**Comparing shear modulus, effective electron mass and bulk modulus across crystals of space group Fm-3m**

Below, the table shows the shear modulus, effective electron mass and bulk modulus of 8 crystals of space group Fm-3m, as we calculate them with PBEsol in VASP.

| crystal | shear modulus (GPa) | electron mass (mₑ) | bulk modulus (GPa) |
|---|---|---|---|
| Ba2MgTeO6 | 79.99 | 0.34 | 125.21 |
| K2TaAsO6 | 139.25 | 0.35 | 194.93 |
| K2TaSbO6 | 124.11 | 0.36 | 185.43 |
| Ba2CaTeO6 | 70.22 | 0.46 | 115.99 |
| Rb2KScF6 | 12.93 | 0.52 | 37.40 |
| K2TaPO6 | 155.71 | 0.71 | 220.28 |
| ScBiH6 | 14.98 | 1.38 | 39.48 |
| Cs2ReCl6 | 6.53 | 1.70 | 11.70 |

Every crystal holds the same place in the ranking by shear modulus as in the ranking by bulk modulus. The highest bulk modulus we find is that of K2TaPO6, 220.28 GPa, and the lowest bulk modulus is that of Cs2ReCl6, 11.70 GPa.